The following table gives calculated values of the formation energy and minimum direct gap for 11 crystals of space group P2/m. All calculations were carried out with r2SCAN in VASP.

| crystal | formation energy (eV/atom) | minimum direct gap (eV) |
|---|---|---|
| ScGa2InN4 | -0.588 | 1.373 |
| Si5Ge | 0.008 | 0.890 |
| MgSnPb2Te4 | -0.548 | 0.606 |
| YSc4BN6 | -1.400 | 0.641 |
| InCdS2Cl | -0.751 | 1.189 |
| HfCd4SiO8 | -2.102 | 1.822 |
| Y2ScInN4 | -1.517 | 1.211 |
| Bi4S3O3 | -0.598 | 0.836 |
| Mg4HfSnO8 | -2.922 | 4.342 |
| HfCd4SnO8 | -1.965 | 1.530 |
| Zr2HfTiO8 | -3.658 | 2.825 |

The minimum direct gap ranged from 0.606 eV for MgSnPb2Te4 to 4.342 eV for Mg4HfSnO8. As a tendency, the minimum direct gap decreased across the table as the formation energy increased. One exception was ScGa2InN4: its formation energy was higher than that of YSc4BN6 (-0.588 eV/atom against -1.400 eV/atom), yet its minimum direct gap, 1.373 eV, was larger than the 0.641 eV of YSc4BN6. Crystals that contain hafnium, of which there were 4, had a mean minimum direct gap of 2.630 eV, compared with 0.964 eV for all others.